Using VASP 6.6.1, the change in volume per atom and distance to the site's neighbours were calculated at the r2SCAN level for 10 aluminium-doped crystals that contain copper, and the values are summarised in the following table.

\begin{tabular}{lrrrr}
\hline
crystal & crystal structure & defect & change in volume (\%) & mean distance to neighbours (Å) \\
\hline
InCuO2 & R-3m & Al-doped, cell of 28 atoms & -4.389 & 1.947 \\
Cu2HgSnS4 & I-42m & Al-doped, cell of 32 atoms & -1.931 & 2.271 \\
GaCuSe2 & I-42d & Al-doped, cell of 32 atoms & -0.117 & 2.407 \\
NiCu2 & fluorite & Al-doped, cell of 24 atoms & 1.747 & 2.413 \\
Cu2ZnSnSe4 & I-42m & Al-doped, cell of 32 atoms & 2.387 & 2.425 \\
ScInCu2 & Heusler & Al-doped, cell of 32 atoms & -1.207 & 2.623 \\
MgCuSn & half-Heusler & Al-doped, cell of 24 atoms & -0.935 & 2.588 \\
Cu & fcc & Al-doped, cell of 27 atoms & 0.949 & 2.548 \\
MgCu & CsCl type & Al-doped, cell of 32 atoms & -1.112 & 2.588 \\
CrCuS2 & R3m & Al-doped, cell of 28 atoms & 0.177 & 2.482 \\
\hline
\end{tabular}

Values of the change in volume per atom range from -4.389 % for Al-doped InCuO2 to 2.387 % for Al-doped Cu2ZnSnSe4. No clear relationship between the change in volume per atom and the distance to the site's neighbours is apparent in this table.